Using VASP with HSE06, we obtained the electron affinity, minimum direct gap and ionisation energy of 10 sheets that contain bismuth, listed in the table below. All crystals entered the calculations in structures previously relaxed with PBE+D3(BJ).

```
crystal                         form  electron affinity (eV)  minimum direct gap (eV)  ionisation energy (eV)
LiBiCl4                 single layer                    4.33                     4.12                   8.170
BiSbI6                  single layer                    3.77                     3.08                   6.691
Bi2TeSe2                single layer                    4.57                     1.74                   5.934
BiSb3Te5Se              single layer                    4.19                     1.35                   5.227
Bi2Te2Se        parallel, Te over Te                    4.39                     1.27                   5.484
Bi2Te3       turned 180°, Te over Bi                    4.26                     1.00                   5.231
Bi2Se3                      2 layers                    4.98                     0.94                   5.888
Bi4Te3Se3                   2 layers                    4.65                     0.93                   5.542
BiSb3Te2Se4                 2 layers                    4.60                     0.85                   5.429
Bi3SbTe3Se3                 2 layers                    4.67                     0.76                   5.358
```

As the minimum direct gap grows, the electron affinity tends to fall, though not in every case. Bi2TeSe2 and Bi2Te3 go against this tendency. Bi2TeSe2 has the larger minimum direct gap (1.74 eV against 1.00 eV), yet its electron affinity, 4.57 eV, is larger than that of Bi2Te3, 4.26 eV. Among the 7 crystals that contain selenium, the electron affinity averages 4.58 eV. Outside this group the average is 4.12 eV.